I've put the density of states near the Fermi level, net spin moment per atom and work function of 8 films that contain manganese into the table below. The figures come from PBEsol calculations run in SIESTA. Bear in mind that the structures were relaxed with a different method, PBE, before these runs.

| crystal | crystal structure | film | DOS within 0.2 eV of the Fermi level (states/eV per atom) | net moment per atom (μB) | work function (eV) |
|---|---|---|---|---|---|
| NbMnAs2(10-10) | P-3m1 | 6.2 Å | 0.558 | 0.9 | 4.74 |
| MnCdTe2(10-10) | P-3m1 | 11.0 Å | 0.295 | 1.2 | 4.90 |
| Mn3Cu2O5(001) | – | 11 Å, Cu at the surface | 0.395 | 1.3 | 4.62 |
| MnNi3(111) | Cu3Au type | 6.2 Å | 1.323 | 1.3 | 4.66 |
| MnGa(101) | P4/mmm | 6.5 Å | 0.734 | 1.4 | 4.50 |
| MnGaFePt(110) | F-43m | 8.5 Å | 1.104 | 1.5 | 4.59 |
| Mn3Co2O5(001) | – | 11 Å, Co at the surface | 0.721 | 1.9 | 3.84 |
| MnFe6(100) | C2/m | 8.9 Å | 1.097 | 2.3 | 3.92 |

Of all the crystals here, MnFe6(100) has the largest net spin moment per atom (2.3 μB) and NbMnAs2(10-10) the smallest (0.9 μB). In most cases a larger work function goes with a smaller net spin moment per atom, although there are exceptions. The trend breaks down for MnCdTe2(10-10) and NbMnAs2(10-10). Although MnCdTe2(10-10) has the larger work function of the two (4.90 eV and 4.74 eV), its net spin moment per atom is larger than that of NbMnAs2(10-10) (1.2 μB and 0.9 μB).